# Crystals that contain fluorine compared by refractive index, minimum direct gap and birefringence

Calculated values of refractive index, minimum direct gap and birefringence for 10 crystals that contain fluorine are collected in the table. The calculations used PBEsol in Quantum ESPRESSO 7.5. All structures come from an earlier relaxation with PBE, a different method. Unlike the other columns, the mean atomic mass comes from the formula, not from the calculations.

```
crystal,long-wavelength refractive index,mean atomic mass (u),minimum direct gap (eV),"birefringence, extraordinary less ordinary index"
KAgSnF6 (F-43m),1.5,42,1.64,0.000
KAgSiF6 (F-43m),1.4,32,3.23,0.000
PbF2 (fluorite),1.8,82,4.46,0.000
BaBrF (P4/nmm),1.8,79,4.73,-0.025
H4NF (P6_3mc),1.3,6,6.33,0.001
MgF2 (rutile),1.4,21,6.70,0.014
Li2HfF6 (P-31m),1.5,34,7.74,0.009
BeF2 (P6_222),1.3,16,8.14,0.003
BeF2 (P3_121),1.3,16,8.38,0.003
BeF2 (rutile),1.5,16,8.55,0.013
```

With 0.014, MgF2 has the highest birefringence in the table, while BaBrF has the lowest, -0.025. A tendency is clear: where the minimum direct gap is larger, the birefringence is mostly higher too. Against the trend, the birefringence of BeF2 (P3_121) (0.003) is lower than that of MgF2 (0.014), even though the minimum direct gap of BeF2 (P3_121) is larger, 8.38 eV against 6.70 eV. The same kind of exception occurs for BaBrF against KAgSnF6. With 4.73 eV, BaBrF has the larger minimum direct gap of the two (1.64 eV for KAgSnF6), while its birefringence of -0.025 is lower than the 0.000 of KAgSnF6.